# Results for crystals of space group C2/m: density and mean nearest-neighbour distance

This table holds calculated density and mean nearest-neighbour distance for 16 crystals of space group C2/m. The calculations used PBE and were run in SIESTA. Unlike the other columns, the mean atomic mass follows from the formula alone and needs no calculation. Densities from PBE are usually slightly too low, because the volumes are slightly larger than measured.

```json
[
  {"crystal": "Li5SbO5", "density (g/cm³)": 3.47, "mean nearest-neighbour distance (Å)": 2.006, "mean atomic mass (u)": 21.50},
  {"crystal": "LiNbO3", "density (g/cm³)": 3.93, "mean nearest-neighbour distance (Å)": 1.989, "mean atomic mass (u)": 29.57},
  {"crystal": "NbAlO4", "density (g/cm³)": 4.20, "mean nearest-neighbour distance (Å)": 1.878, "mean atomic mass (u)": 30.65},
  {"crystal": "Mg3ZnO4", "density (g/cm³)": 4.25, "mean nearest-neighbour distance (Å)": 2.136, "mean atomic mass (u)": 25.29},
  {"crystal": "Al4Ni3", "density (g/cm³)": 4.66, "mean nearest-neighbour distance (Å)": 2.425, "mean atomic mass (u)": 40.57},
  {"crystal": "In3Cu5O4", "density (g/cm³)": 5.72, "mean nearest-neighbour distance (Å)": 2.006, "mean atomic mass (u)": 60.52},
  {"crystal": "In3Ag5O4", "density (g/cm³)": 6.38, "mean nearest-neighbour distance (Å)": 2.147, "mean atomic mass (u)": 78.98},
  {"crystal": "AlAuS2", "density (g/cm³)": 6.54, "mean nearest-neighbour distance (Å)": 2.471, "mean atomic mass (u)": 72.02},
  {"crystal": "LaTaSn2O6", "density (g/cm³)": 6.74, "mean nearest-neighbour distance (Å)": 2.111, "mean atomic mass (u)": 65.33},
  {"crystal": "Na2IrO3", "density (g/cm³)": 6.76, "mean nearest-neighbour distance (Å)": 2.141, "mean atomic mass (u)": 47.70},
  {"crystal": "KYAg8", "density (g/cm³)": 7.17, "mean nearest-neighbour distance (Å)": 2.887, "mean atomic mass (u)": 99.10},
  {"crystal": "V5WN6", "density (g/cm³)": 8.01, "mean nearest-neighbour distance (Å)": 2.064, "mean atomic mass (u)": 43.55},
  {"crystal": "Ta3WO8", "density (g/cm³)": 10.03, "mean nearest-neighbour distance (Å)": 2.016, "mean atomic mass (u)": 71.22},
  {"crystal": "CuAu2Sn3", "density (g/cm³)": 10.10, "mean nearest-neighbour distance (Å)": 2.756, "mean atomic mass (u)": 135.60},
  {"crystal": "Nb2W5", "density (g/cm³)": 15.72, "mean nearest-neighbour distance (Å)": 2.776, "mean atomic mass (u)": 157.86},
  {"crystal": "RhIr3", "density (g/cm³)": 19.61, "mean nearest-neighbour distance (Å)": 2.720, "mean atomic mass (u)": 169.89}
]
```

In this set, KYAg8 has the largest mean nearest-neighbour distance and NbAlO4 the smallest mean nearest-neighbour distance, with values of 2.887 Å and 1.878 Å. Crystals with a higher mean atomic mass mostly have a larger mean nearest-neighbour distance as well. An exception to this is Ta3WO8. Its mean atomic mass (71.22 u) is higher than that of Al4Ni3 (40.57 u), yet its mean nearest-neighbour distance (2.016 Å) is smaller than the 2.425 Å of Al4Ni3.